**Crystals that contain vanadium: calculated Fermi velocity, maximum atomic spin moment and degree of spin polarisation near the Fermi level**

This memo covers 6 crystals that contain vanadium. Their Fermi velocity, maximum atomic spin moment and degree of spin polarisation near the Fermi level come from PBE calculations run in the unnamed plane-wave code and are given in the table that follows.

\begin{tabular}{lrrrr}
\hline
crystal & structure & mean Fermi velocity (×10⁵ m/s) & max. spin moment of an atom (μB) & degree of spin polarisation (\%) \\
\hline
VNi2Sb & Heusler & 2.0 & 1.4 & 58 \\
ScHf2V & Pmm2 & 2.3 & 1.2 & 21 \\
VZn2Ge & P4/mmm & 2.8 & 0.9 & 58 \\
VMnP2 & P-3m1 & 2.5 & 1.7 & 5 \\
ScZr2V & Pmm2 & 2.2 & 1.4 & 5 \\
VNi2Sn & Heusler & 1.9 & 0.7 & 48 \\
\hline
\end{tabular}

Of the crystals listed, VZn2Ge has the highest Fermi velocity (2.8 ×10⁵ m/s) and VNi2Sn has the lowest Fermi velocity (1.9 ×10⁵ m/s). Knowing the Fermi velocity of a crystal in this set does not tell you much about its maximum atomic spin moment.